This table holds calculated effective hole mass and minimum direct gap for 9 crystals of three elements. The method was TASK, run in VASP. The geometries were not relaxed in these runs. They had been relaxed with r2SCAN before.

```
crystal,hole mass (mₑ),minimum direct gap (eV)
Al3SbAs2 (I-4m2),0.3,2.3
Na3AsS4 (I-42m),2.4,3.4
TiSnO3 (P2_1/m),1.3,2.9
Al4PN3 (Pm),0.4,1.9
Ga7As3P4 (R3m),0.2,1.9
Ga2BP3 (I-4m2),0.2,1.2
In2BP3 (I-4m2),0.2,0.9
Ta2MoO8 (Cmm2),2.3,2.2
MgHgO2 (R-3m),1.4,3.3
```

The crystals that contain phosphorus number 4. They have a mean effective hole mass of 0.2 mₑ. For the rest it is 1.5 mₑ. Where the minimum direct gap is larger, the effective hole mass is mostly larger too. TiSnO3 and Ta2MoO8 break the tendency. With 2.9 eV, the minimum direct gap of TiSnO3 is larger than the 2.2 eV of Ta2MoO8. Its effective hole mass, 1.3 mₑ, is smaller than the 2.3 mₑ of Ta2MoO8.